For 9 sheets that contain sulfur, the electron affinity and ionisation energy given below were calculated with HSE06@PBE, using GPAW 26.7.0. The crystal structures were relaxed beforehand with PBE+D3(BJ), a different method from the one used for these values.

| crystal | form | electron affinity (eV) | ionisation energy (eV) |
|---|---|---|---|
| Hf4Se3S5 | 2 layers | 4.87 | 6.362 |
| Sn2SeS3 | 2 layers | 5.04 | 6.718 |
| ZrSn2S6 | 2 layers | 5.35 | 7.166 |
| MoS2 | 3 layers | 3.95 | 5.491 |
| MoTeS | 4 layers | 4.76 | 5.307 |
| ZrHfSeS3 | 2 layers | 4.84 | 6.468 |
| Bi4Se5S | single layer | 4.82 | 6.232 |
| WTeS | single layer | 3.16 | 4.960 |
| HfPtS4 | 2 layers | 4.91 | 6.552 |

Crystals with a higher ionisation energy generally have a larger electron affinity as well. Although MoS2 has a higher ionisation energy than MoTeS (5.491 eV and 5.307 eV), its electron affinity of 3.95 eV is smaller than the 4.76 eV of MoTeS. ZrSn2S6 has the highest ionisation energy in the table, 7.166 eV. The lowest value, 4.960 eV, belongs to WTeS.